This table lists 12 crystals that contain cadmium together with their band gap and net spin moment per atom, each computed with WC as implemented in SIESTA 5.4.2. Structural relaxation was carried out beforehand at the PBE level.

```
crystal              band gap (eV)  net moment per atom (μB)
Mn6GaCdC2 (P4/mmm)             0.0                      1.24
Zn2CdNiO4 (Amm2)               0.0                      0.26
CdCuC2O6 (R-3)                 0.0                      0.10
MnCdTeSe (P3m1)                0.0                      1.22
SrCrCdBiSe6 (F-43m)            0.0                      0.26
Zn2CdCuO4 (Amm2)               0.0                      0.00
Cr2CdS4 (spinel)               0.5                      0.86
Cr2CdSe4 (spinel)              0.5                      0.86
Cr3AlCd2S8 (R-3m)              0.7                      0.64
Mn2CdO4 (Fddd)                 0.8                      0.00
CrAlCdS4 (Imma)                1.0                      0.43
CrAl3Cd2S8 (R-3m)              1.3                      0.21
```

The 4 crystals that contain oxygen have a mean net spin moment per atom of 0.09 μB, compared with 0.71 μB for the remainder. The data provide no clear evidence of a correlation between the band gap and the net spin moment per atom.